Calculated mean nearest-neighbour distance, Debye temperature, Poisson's ratio and Young's modulus for crystals of space group Imm2

The table below covers 9 crystals of space group Imm2. Its columns give the mean nearest-neighbour distance, Debye temperature, Poisson's ratio and Young's modulus. None of these values was measured. They come from PET-OMAD-S calculations in UPET.

```
crystal    mean nearest-neighbour distance (Å)  elastic Debye temperature (K)  Poisson's ratio  Young's modulus (GPa)
Ti2WCN2                                 2.0880                            654           0.2586                  407.8
W4Si3Ge5                                2.6298                            489           0.1972                  357.0
ZrHfTiN3                                2.1856                            586           0.2557                  354.7
In2B3N5                                 1.6907                            704           0.2845                  307.6
AlGaInP3                                2.3980                            365           0.2903                   93.8
AlGaInAs3                               2.4918                            284           0.2873                   78.4
AlGaInSb3                               2.6878                            226           0.2791                   60.6
In3SbAs2                                2.6661                            214           0.2961                   58.9
MgCdHgTe3                               2.8008                            137           0.3757                   28.0
```

Crystals with a larger mean nearest-neighbour distance tend to have a lower Debye temperature. The tendency does not always hold. For W4Si3Ge5 the mean nearest-neighbour distance is 2.6298 Å, for AlGaInP3 it is 2.3980 Å. The Debye temperature of W4Si3Ge5 is 489 K, which is higher than the 365 K of AlGaInP3. Here is a group series: AlGaInP3 2.3980 Å, AlGaInAs3 2.4918 Å, AlGaInSb3 2.6878 Å. Only one element is swapped, each time for the next one down. The mean nearest-neighbour distance increases at each step. Here is a pair with almost the same mean nearest-neighbour distance: W4Si3Ge5 at 2.6298 Å, In3SbAs2 at 2.6661 Å. The Debye temperature tells them apart. It is 489 K for W4Si3Ge5 and 214 K for In3SbAs2.